## Bulk modulus, volume per atom and formation energy of crystals that contain aluminium

Using HSE06 in the unnamed plane-wave code, bulk modulus, volume per atom and formation energy were calculated for 15 crystals that contain aluminium, and the table gives the results. Mean atomic masses are taken from the formula and are not results of the calculations.

```
crystal     structure  bulk modulus (GPa)  mean atomic mass (u)  volume per atom (Å³)  formation energy (eV/atom)
Y3AlO           Pm-3m                88.3                  61.9                  20.9                       -1.43
Al3CuP2S2       P-4m2                85.1                  33.8                  19.6                       -0.85
HfZn3Al3         R-3m                83.0                  65.1                  18.3                       -0.17
HfZn3Al2Ga       C2/m                82.7                  71.2                  18.3                       -0.18
TiAl5Ir        P4/mmm               128.5                  53.6                  16.1                       -0.63
Ta2Al3Ir     P6_3/mmc               202.8                 105.8                  15.2                       -0.69
Al3Rh        P6_3/mmc               149.7                  46.0                  15.1                       -0.80
NbAl5Ir2       I4/mmm               169.4                  76.5                  14.8                       -0.81
Al3NiAg2       P4/mmm               109.4                  59.2                  14.8                       -0.25
Al3Pt5           Cmmm               222.5                 132.0                  14.5                       -1.09
Al2Ru            Pnma               180.2                  51.7                  13.7                       -0.77
Al2Ru            Cmcm               182.7                  51.7                  13.7                       -0.79
AlNi4Ge3        Im-3m               159.2                  60.0                  12.2                       -0.25
NbAl5Co4       P4/mmm               190.6                  46.4                  12.1                       -0.44
AlNi2          I4/mmm               180.3                  48.1                  11.3                       -0.43
```

Crystals with a larger volume per atom mostly have a lower bulk modulus, though not without exceptions. Compare Ta2Al3Ir with AlNi4Ge3: Ta2Al3Ir has the larger volume per atom, 15.2 Å³ against 12.2 Å³, and still its bulk modulus (202.8 GPa) is higher than that of AlNi4Ge3 (159.2 GPa). For the 3 crystals that contain nickel, the mean volume per atom comes to 12.8 Å³. The other crystals give a mean of 16.0 Å³.